Crystals with the wurtzite structure: calculated lattice parameter c and mean nearest-neighbour distance

The table lists the lattice parameter c and mean nearest-neighbour distance of 19 crystals with the wurtzite structure. All values were calculated with MS2 in GPAW.

| crystal | c (Å) | mean nearest-neighbour distance (Å) |
|---|---|---|
| AlN | 4.991 | 1.8916 |
| BP | 5.279 | 1.9549 |
| GaN | 5.245 | 1.9715 |
| ZnO | 5.226 | 1.9754 |
| BAs | 5.559 | 2.0621 |
| InN | 5.713 | 2.1579 |
| CdO | 5.613 | 2.1875 |
| LiCl | 6.204 | 2.3581 |
| GaP | 6.380 | 2.3762 |
| SiGe | 6.456 | 2.3999 |
| ZnSe | 6.554 | 2.4469 |
| GaAs | 6.604 | 2.4592 |
| AlAs | 6.594 | 2.4596 |
| LiBr | 6.680 | 2.5264 |
| CuI | 6.954 | 2.5881 |
| SiSn | 6.975 | 2.5968 |
| GaSb | 7.090 | 2.6413 |
| LiI | 7.349 | 2.7641 |
| CdTe | 7.519 | 2.8104 |

The data show a tendency for the mean nearest-neighbour distance and the lattice parameter c to move together. A crystal with a larger mean nearest-neighbour distance mostly has a larger lattice parameter c. A counterexample is found in ZnO and BP. With 1.9754 Å against 1.9549 Å, ZnO has the larger mean nearest-neighbour distance. With 5.226 Å against 5.279 Å, its lattice parameter c is still smaller than that of BP. The series AlN 1.8916 Å, GaN 1.9715 Å, InN 2.1579 Å differs only in one element, taken from successive rows of one group. Along it, the mean nearest-neighbour distance increases at each step. Across the table, the mean nearest-neighbour distance is largest for CdTe and smallest for AlN. The two values are 2.8104 Å and 1.8916 Å.